The values of density of states near the Fermi level and Fermi velocity shown here for 6 crystals of the NiAs type come from rSCAN calculations carried out in GPAW. For the structures, we used geometries relaxed with PBEsol. The mean atomic mass is not a calculated result. It follows directly from the chemical formula.

| crystal | DOS within 0.2 eV of the Fermi level (states/eV per atom) | mean Fermi velocity (×10⁵ m/s) | mean atomic mass (u) |
|---|---|---|---|
| BP | 0.245 | 11.010 | 20.9 |
| CoS | 0.610 | 3.548 | 45.5 |
| TiAs | 0.752 | 3.214 | 61.4 |
| NiAs | 0.480 | 6.367 | 66.8 |
| CoSe | 0.800 | 3.446 | 69.0 |
| CoTe | 0.693 | 4.091 | 93.3 |

CoSe has the highest density of states near the Fermi level in the table, at 0.800 states/eV per atom, while BP has the lowest density of states near the Fermi level, at 0.245 states/eV per atom. Crystals with a higher density of states near the Fermi level mostly show a lower Fermi velocity, with some exceptions.

One exception is CoSe against TiAs: CoSe has the higher density of states near the Fermi level (0.800 states/eV per atom against 0.752 states/eV per atom), yet its Fermi velocity is higher, at 3.446 ×10⁵ m/s compared with 3.214 ×10⁵ m/s. The series CoS 0.610 states/eV per atom, CoSe 0.800 states/eV per atom, CoTe 0.693 states/eV per atom changes a single element down a group, but the density of states near the Fermi level does not move in one direction along it. The mean density of states near the Fermi level is 0.701 states/eV per atom for the 3 crystals that contain cobalt and 0.492 states/eV per atom for all the others.